For this part of the work we calculated the density, lattice parameter a and band gap of 8 crystals of space group I4/mmm that contain nitrogen, using TPSS as implemented in VASP 6.6.1, and the results are collected in the table below. The mean atomic mass in the table is not a result of the calculations but follows directly from the formula.

| crystal | density (g/cm³) | a (Å) | mean atomic mass (u) | band gap (eV) |
|---|---|---|---|---|
| Al2GaN3 | 5.2 | 2.918 | 27.62 | 2.662 |
| Sc2GaN3 | 5.1 | 3.154 | 33.61 | 0.487 |
| GaIn2N3 | 7.9 | 3.243 | 56.90 | 0.000 |
| Ca2ZnN2 | 3.6 | 3.584 | 34.71 | 0.713 |
| Sr2ZnN2 | 4.6 | 3.864 | 53.73 | 0.748 |
| Ba2CaN2 | 4.4 | 4.084 | 68.55 | 0.000 |
| Ba2BeN2 | 5.1 | 4.100 | 62.34 | 0.846 |
| Ba2ZnN2 | 5.4 | 4.168 | 73.61 | 0.517 |

Of all the entries, Ba2ZnN2 shows the largest lattice parameter a, namely 4.168 Å, and Al2GaN3 the smallest, namely 2.918 Å. Looking across the table, the lattice parameter a and the mean atomic mass mostly move together, so that a larger lattice parameter a usually comes with a higher mean atomic mass. Against this trend, Ca2ZnN2 combines a larger lattice parameter a than GaIn2N3 (3.584 Å versus 3.243 Å) with a mean atomic mass that is lower (34.71 u versus 56.90 u). On average, the lattice parameter a is 3.105 Å among the 3 crystals that contain gallium, compared with 3.960 Å among the rest of the table. The values Ca2ZnN2 3.584 Å, Sr2ZnN2 3.864 Å, Ba2ZnN2 4.168 Å show the lattice parameter a rising with every step down the group of the one element that changes.